# Ionisation energy and minimum direct gap for a set of films that contain tellurium

This table gives the ionisation energy and minimum direct gap of 17 films that contain tellurium. The figures were calculated, using PBEsol within GPAW with local orbitals.

| crystal | crystal structure | film | ionisation energy (eV) | minimum direct gap (eV) |
|---|---|---|---|---|
| MgCdTe2(11-20) | R3m | 4.6 Å | 5.677 | 2.583 |
| ZnCdTeSe(11-20) | P3m1 | 6.4 Å | 5.571 | 1.880 |
| InAuTe2(11-20) | P3m1 | 4.5 Å | 5.143 | 1.811 |
| Zn2CdTe2Se(11-20) | P3m1 | 6.4 Å | 5.408 | 1.776 |
| MgCdTeS(11-20) | – | 8 Å, Te at the surface | 5.118 | 1.387 |
| Zn5Te2S3(110) | – | 10 Å, Te at the surface | 4.618 | 1.382 |
| MgHgTeSe(11-20) | P3m1 | 8.9 Å | 5.712 | 1.312 |
| Cd2HgTe2Se(11-20) | P3m1 | 6.8 Å | 5.207 | 1.236 |
| In2Te5(100) | I4/m | 8.0 Å | 5.123 | 1.208 |
| NaInTe2(101) | I4/mcm | 8.1 Å | 5.000 | 1.129 |
| GaAgTeSe(11-20) | P3m1 | 9.6 Å | 5.248 | 0.881 |
| LiSbTe2(100) | P-42_1m | 14.6 Å | 4.828 | 0.763 |
| In2TeS(110) | Pmn2_1 | 7.8 Å | 5.313 | 0.761 |
| GeTe(11-20) | R3m | 8.3 Å | 4.565 | 0.735 |
| BiSb3Te6(010) | Cm | 8.5 Å | 4.617 | 0.466 |
| SnTe(001) | rock salt | 12.5 Å | 3.962 | 0.383 |
| GaAuTeSe(11-20) | R3m | 6.4 Å | 4.754 | 0.364 |

The highest ionisation energy in the table belongs to MgHgTeSe(11-20), at 5.712 eV, and the lowest to SnTe(001), at 3.962 eV. As a general trend, a crystal with a larger minimum direct gap tends to have a higher ionisation energy too. The trend does not hold for Zn5Te2S3(110) and In2TeS(110). Although the minimum direct gap of Zn5Te2S3(110) is larger (1.382 eV against 0.761 eV), its ionisation energy of 4.618 eV is lower than the 5.313 eV of In2TeS(110). A further exception is InAuTe2(11-20), which has a larger minimum direct gap than MgHgTeSe(11-20) (1.811 eV compared with 1.312 eV) but a lower ionisation energy (5.143 eV compared with 5.712 eV). Of the crystals in the table, 3 contain magnesium. Their ionisation energy averages 5.502 eV, against 4.954 eV for the others.